The table lists the elastic constant C44, Debye temperature, formation energy and elastic constant C33 of 11 crystals that contain silicon, calculated with MACE-MPA-0 in MACE.

| crystal | structure | C44 (GPa) | elastic Debye temperature (K) | formation energy (eV/atom) | C33 (GPa) |
|---|---|---|---|---|---|
| Ti3Co3Si2Ge | P-6 | 117.1 | 488 | −0.73 | 244.1 |
| Cr2AlSi | P6_3/mmc | 42.9 | 424 | 0.02 | 269.9 |
| Ti2Co3Si4 | P-3m1 | 59.1 | 448 | −0.41 | 222.9 |
| Si2Ge2SnC | P3m1 | 28.3 | 336 | 0.28 | 142.9 |
| MgHgSi2S6 | R3 | 15.7 | 336 | −0.52 | 77.5 |
| RuMoSiC | P3m1 | 66.8 | 467 | −0.09 | 359.3 |
| Si7GeSnC7 | P3m1 | 68.1 | 666 | 0.05 | 263.3 |
| K2Si2O5 | I4_1/a | 29.9 | 435 | −2.68 | 93.9 |
| V2SiS2N2 | P-6m2 | 50.6 | 567 | −0.77 | 307.2 |
| Ir3RuSi3Ge | R3 | 91.8 | 395 | −0.50 | 430.5 |
| Si5Ge9 | R3m | 37.7 | 375 | 0.02 | 146.8 |

The formation energy does not follow the Debye temperature in any clear way here. Of the crystals listed, Si2Ge2SnC has the highest formation energy, at 0.28 eV/atom, and K2Si2O5 the lowest, at −2.68 eV/atom. For the 3 crystals that contain carbon, the mean formation energy comes to 0.08 eV/atom. For the others it comes to −0.70 eV/atom.